Calculated with SevenNet-l3i5 in SevenNet, the density, formation energy and mean nearest-neighbour distance of 7 crystals of four elements are listed here.

| crystal | structure | density (g/cm³) | formation energy (eV/atom) | mean nearest-neighbour distance (Å) |
|---|---|---|---|---|
| Ni3Ag2PdSn2 | Pm | 9.774 | -0.1115 | 2.69 |
| RuWSi3Ge | P4mm | 8.810 | -0.2665 | 2.63 |
| ZnCd2SeS2 | P3m1 | 4.740 | -0.6463 | 2.51 |
| Si2GeSnSe8 | Imm2 | 5.034 | -0.1036 | 2.46 |
| YSc4In3N8 | Pm | 6.000 | -1.0608 | 2.29 |
| Li2NbSbO6 | R3 | 4.579 | -2.0360 | 2.01 |
| Li3La2YO6 | C2/m | 3.884 | -2.7646 | 1.96 |

Ni3Ag2PdSn2 has the highest density in the table, 9.774 g/cm³. The lowest belongs to Li3La2YO6, with 3.884 g/cm³. Where the density is higher, the mean nearest-neighbour distance is mostly larger too. An exception is YSc4In3N8. Its density, 6.000 g/cm³, is higher than that of ZnCd2SeS2, 4.740 g/cm³, but its mean nearest-neighbour distance, 2.29 Å, is smaller than the 2.51 Å of ZnCd2SeS2.